**Crystals of space group I2_13: lattice parameter a and formation energy**

We calculated the lattice parameter a and formation energy for 12 crystals of space group I2_13 with PBE in VASP 6.6.1, and the results are listed below.

| crystal | a (Å) | formation energy (eV/atom) |
|---|---|---|
| La5In2Ni3 | 10.11 | -0.36 |
| Nd5Mn2Rh3 | 9.88 | -0.35 |
| La2Tm3Ga2Co3 | 9.44 | -0.33 |
| La5Ga2Co3 | 9.76 | -0.32 |
| Pt3Bi2Se2 | 8.68 | -0.31 |
| La5Al2Co3 | 9.80 | -0.26 |
| Pt3P2Se2 | 8.69 | -0.24 |
| Ho5Al2Fe3 | 9.38 | -0.16 |
| La2Sm3Ga2Fe3 | 9.59 | -0.14 |
| La5Al2Fe3 | 9.77 | -0.10 |
| Ho5Mn3Ga2 | 9.60 | -0.08 |
| La5Mn3In2 | 10.35 | 0.02 |

The formation energy does not follow the lattice parameter a in any clear way for these crystals. If you take only the 7 crystals that contain lanthanum, their lattice parameter a averages 9.83 Å, compared with 9.25 Å for the rest. For La5Al2Co3, the lattice parameter a is 9.80 Å and the formation energy is -0.26 eV/atom. For La5Al2Fe3, the lattice parameter a is close at 9.77 Å, but the formation energy is clearly different at -0.10 eV/atom.